**Calculated mean nearest-neighbour distance and minimum direct gap for crystals that contain gallium**

We calculated the mean nearest-neighbour distance and minimum direct gap of 15 crystals that contain gallium with LDA. The calculations were run in GPAW, and the results are collected in the table below.

```
crystal    structure  mean nearest-neighbour distance (Å)  minimum direct gap (eV)
Al2GaInN4        I-4                               1.9229                     2.25
Ga3AlN4         P3m1                               1.9242                     2.44
ScAlGa2N4      P-42m                               1.9323                     3.07
Ga2O3            R-3                               1.9362                     2.98
LiGaO2          R-3m                               2.0311                     4.23
GaBAs2         P-4m2                               2.1942                     0.54
CaScGaC2       P-4m2                               2.3395                     0.47
Al2GaAsP2       P3m1                               2.3658                     1.60
Ga2SeS           R3m                               2.3861                     1.09
Ga5As4P         Imm2                               2.4053                     0.68
GaInP2         P-4m2                               2.4064                     0.93
Ga3Ru       P4_2/mnm                               2.4178                     0.71
GaAgSe2        I-42d                               2.4505                     0.16
Ga4TeSe3        P3m1                               2.4547                     0.45
AlGaSbAs         R3m                               2.4898                     0.47
```

Among these crystals the minimum direct gap is largest for LiGaO2 and smallest for GaAgSe2, with values of 4.23 eV and 0.16 eV. Broadly, the mean nearest-neighbour distance moves against the minimum direct gap: a larger minimum direct gap mostly goes with a smaller mean nearest-neighbour distance. LiGaO2 and Al2GaInN4 show an exception. The minimum direct gap is larger for LiGaO2 (4.23 eV, against 2.25 eV for Al2GaInN4), yet the mean nearest-neighbour distance of LiGaO2 is larger: 2.0311 Å against 1.9229 Å. The same departure from the tendency also appears for GaInP2 and CaScGaC2: the minimum direct gap of GaInP2 is larger (0.93 eV versus 0.47 eV), but its mean nearest-neighbour distance is larger, at 2.4064 Å compared with 2.3395 Å. The 3 crystals that contain nitrogen have a mean minimum direct gap of 2.59 eV. For the others the mean is 1.19 eV.

Not all crystals in this list are known to be makeable, and calculations like these cannot settle that. Some exist only on paper.